**Effective electron mass, effective hole mass and minimum direct gap for crystals of three elements**

Calculated values (optB86b-vdW, VASP) of the effective electron mass, effective hole mass and minimum direct gap are tabulated for 9 crystals of three elements. Geometries: relaxed earlier with r2SCAN.

```
crystal	electron mass (mₑ)	hole mass (mₑ)	minimum direct gap (eV)
LiBiO3 (R-3)	0.37	2.92	1.528
Zr3SiO8 (P2/m)	0.72	2.14	2.677
LaScO3 (P3m1)	1.06	2.00	3.721
MgB2H8 (P4_2nm)	0.62	1.96	5.391
RbHO (Cmcm)	0.44	1.93	3.246
SiSn3O8 (P2/m)	0.23	1.59	1.524
ZrHfO4 (R-3m)	0.89	0.72	3.645
Mg5Te4S (I-4m2)	0.21	0.47	2.200
Sc3AlN4 (Pm)	0.57	0.42	1.639
```

Of all entries, the minimum direct gap is largest for MgB2H8, at 5.391 eV, and smallest for SiSn3O8, at 1.524 eV. A larger effective electron mass tends to go with a larger minimum direct gap, though not in every case. Against the tendency, the minimum direct gap of LiBiO3 is smaller than that of Mg5Te4S (1.528 eV against 2.200 eV), although LiBiO3 has the larger effective electron mass (0.37 mₑ against 0.21 mₑ).